Elastic constant C33, elastic constant C13, mean nearest-neighbour distance and elastic constant C44 computed for crystals of two elements

The following table gives calculated values of elastic constant C33, elastic constant C13, mean nearest-neighbour distance and elastic constant C44 for 8 crystals of two elements. All calculations used PBE+rVV10L and were run in VASP.

| crystal | structure | C33 (GPa) | C13 (GPa) | mean nearest-neighbour distance (Å) | C44 (GPa) |
|---|---|---|---|---|---|
| MgI2 | CdI2 type | 15.8 | 5 | 2.93 | 4 |
| CdS | wurtzite | 88.9 | 42 | 2.55 | 14 |
| MoSe2 | R3m | 32.0 | 11 | 2.54 | 12 |
| MgBr2 | CdI2 type | 16.4 | 5 | 2.69 | 3 |
| MgCl2 | CdI2 type | 13.5 | 4 | 2.51 | 3 |
| CdTe | wurtzite | 65.5 | 26 | 2.84 | 10 |
| TaCu | P4/mmm | 244.5 | 145 | 2.76 | 104 |
| CdSe | wurtzite | 76.3 | 35 | 2.67 | 12 |

A higher elastic constant C13 mostly goes with a higher elastic constant C44 in this table. Compare CdTe and MoSe2: the elastic constant C13 is 26 GPa for CdTe and 11 GPa for MoSe2, so CdTe has the higher elastic constant C13. Its elastic constant C44, however, is lower: 10 GPa against 12 GPa.